Calculated ionisation energy, electron affinity and band gap across films that contain oxygen

We calculated the ionisation energy, electron affinity and band gap of 13 films that contain oxygen. The method was HSE06@PBE, and the program was GPAW. The results fill the table below. The atom positions and cell shapes come from an earlier relaxation with PBEsol.

```
crystal,crystal structure,film,ionisation energy (eV),electron affinity (eV),band gap (eV)
SnSiO4(010),P2_1/c,9.1 Å,9.191,5.5,3.733
SiGeO4(010),P2_1/c,4.3 Å,10.039,5.0,5.005
SiO2(10-10),–,"7 Å, O at the surface",8.732,4.7,4.029
In2Si2O7(110),C2/m,10.4 Å,8.681,4.5,4.155
GeTe2O6(010),P2_1/c,10.3 Å,7.873,3.9,3.967
Al3InO6(100),–,"12 Å, In at the surface",7.714,2.9,4.765
ZrSiO4(001),–,"13 Å, O at the surface",8.725,2.4,6.276
YAlO3(11-20),P3m1,5.0 Å,7.338,2.3,5.046
Na3PS3O(001),–,"14 Å, O at the surface",5.599,2.3,3.346
LiNbO3(0001),R-3,14.2 Å,7.906,2.0,5.936
LiAlO2(11-20),R-3m,8.4 Å,7.139,2.0,5.178
NaYSO(11-20),P3m1,8.5 Å,5.713,1.8,3.933
LiBeBO3(010),P-1,4.0 Å,7.256,1.3,5.975
```

The electron affinity ranges from 1.3 eV for LiBeBO3(010) up to 5.5 eV for SnSiO4(010). In most cases, the crystal with the higher ionisation energy also has the larger electron affinity.

The tendency does not hold for LiBeBO3(010) and Na3PS3O(001). With 7.256 eV against 5.599 eV, LiBeBO3(010) has the higher ionisation energy, but with 1.3 eV against 2.3 eV, its electron affinity is smaller. Similar ionisation energy does not mean similar electron affinity. GeTe2O6(010) and LiNbO3(0001) show this, with an ionisation energy of 7.873 eV and 7.906 eV but an electron affinity of 3.9 eV and 2.0 eV. 5 crystals in the table contain silicon. Their mean electron affinity is 4.4 eV. For the rest, it is 2.3 eV.